# Formation energy and density of states near the Fermi level in crystals that contain rhodium

This table gives formation energy and density of states near the Fermi level for 15 crystals that contain rhodium, all values calculated with PBEsol in VASP.

| crystal | structure | formation energy (eV/atom) | DOS within 0.2 eV of the Fermi level (states/eV per atom) |
|---|---|---|---|
| Al3NiPtRh | Amm2 | -0.885 | 0.44 |
| Al2CoRh | P4/mmm | -0.850 | 0.37 |
| LiRh2Sn | Heusler | -0.555 | 0.30 |
| Ga2RhRu | Heusler | -0.546 | 0.28 |
| TaVRh2 | P4/mmm | -0.420 | 0.93 |
| InCuAgRh | Pmmm | -0.124 | 0.23 |
| NbCoAgRh | Pmmm | -0.047 | 0.25 |
| AuRhBi4 | I422 | -0.045 | 0.53 |
| Cu3Rh | Cmmm | 0.043 | 0.71 |
| Co2RhIr | Cm | 0.047 | 1.43 |
| Co3Rh2Ir | Cm | 0.047 | 1.35 |
| Pt7Rh3 | P3m1 | 0.064 | 1.85 |
| CoRh | WC type | 0.068 | 1.22 |
| Co3Rh | P-6m2 | 0.068 | 1.12 |
| NiRhRu2 | Pmmm | 0.117 | 1.35 |

The formation energy broadly follows the density of states near the Fermi level: crystals whose density of states near the Fermi level is higher mostly have a higher formation energy. Al3NiPtRh departs from this: its density of states near the Fermi level is higher than that of InCuAgRh (0.44 states/eV per atom against 0.23 states/eV per atom), yet its formation energy is lower (-0.885 eV/atom against -0.124 eV/atom). InCuAgRh has the lowest density of states near the Fermi level (0.23 states/eV per atom), and Pt7Rh3 the highest (1.85 states/eV per atom).